Crystals that contain chlorine: density and band gap

For 7 crystals that contain chlorine, density and band gap were calculated with rev-vdW-DF2 in CP2K 2026.2, and the table gives the results.

| crystal | density (g/cm³) | band gap (eV) |
|---|---|---|
| Li2HCl (R-3m) | 1.588 | 4.159 |
| NaLi3Cl4 (Pm-3m) | 2.084 | 5.740 |
| NaLiCl2 (P4/mmm) | 2.092 | 5.369 |
| NaInCl4 (R-3m) | 3.171 | 1.537 |
| Cs2SnPbBr2Cl4 (I4/mmm) | 3.890 | 1.177 |
| GaAuCl4 (C2/m) | 4.803 | 0.787 |
| TaSbCl (P3m1) | 8.310 | 0.000 |

Density ranges from 1.588 g/cm³ for Li2HCl to 8.310 g/cm³ for TaSbCl. Broadly, band gap falls as density rises. The tendency fails for NaLi3Cl4 and Li2HCl: density 2.084 g/cm³ against 1.588 g/cm³, band gap 5.740 eV against 4.159 eV. The crystal with the higher density, NaLi3Cl4, has the larger band gap. Averaged over the 3 crystals that contain lithium, the density is 1.921 g/cm³, against 5.043 g/cm³ for the rest.